## Change in volume per atom and substitution energy for a set of point defects in crystals that contain nitrogen

Calculated values of change in volume per atom and substitution energy are reported here for 10 point defects in crystals that contain nitrogen. All calculations used MACE-MPA-0+D3(BJ) as implemented in MACE 0.3.16.

```
crystal    crystal structure                      defect  change in volume (%)  substitution energy (eV)
Y3InN4                  R-3m  Zr-doped, cell of 32 atoms                  −1.2                       0.0
Sc5AlN6                 P2/m   O-doped, cell of 24 atoms                  −0.7                      −3.3
Y3AlN4                  R-3m   O-doped, cell of 32 atoms                  −0.5                      −3.5
GeSnN2                  Ima2  In-doped, cell of 32 atoms                  −0.3                       0.2
Al2Ga2PN3                 Pm   O-doped, cell of 32 atoms                   1.0                      −1.7
Si3Ge3N8                  C2   O-doped, cell of 28 atoms                   1.0                      −1.8
GaInN2                   R3m  Sn-doped, cell of 28 atoms                   2.0                       1.0
Ga5InN6                 P3m1  Hg-doped, cell of 36 atoms                   2.3                       4.3
YSc3Al2N6                 C2  Cd-doped, cell of 36 atoms                   2.3                       3.5
ScAlGaN3                P3m1  Cd-doped, cell of 36 atoms                   2.4                       2.6
```

The highest substitution energy in the table belongs to Hg-doped Ga5InN6 (4.3 eV), the lowest to O-doped Y3AlN4 (−3.5 eV). The data show a tendency for substitution energy to increase with change in volume per atom: entries with a larger change in volume per atom mostly have a higher substitution energy.

The tendency does not hold for O-doped Y3AlN4 compared with Zr-doped Y3InN4. With change in volume per atom values of −0.5 % and −1.2 %, their substitution energies are −3.5 eV and 0.0 eV, so the substitution energy of O-doped Y3AlN4 is lower. Separating the 4 crystals that contain gallium from the others gives mean substitution energies of 1.6 eV and −0.8 eV, respectively.

The defects are neutral, and their energies refer to atoms exchanged with the pure elements.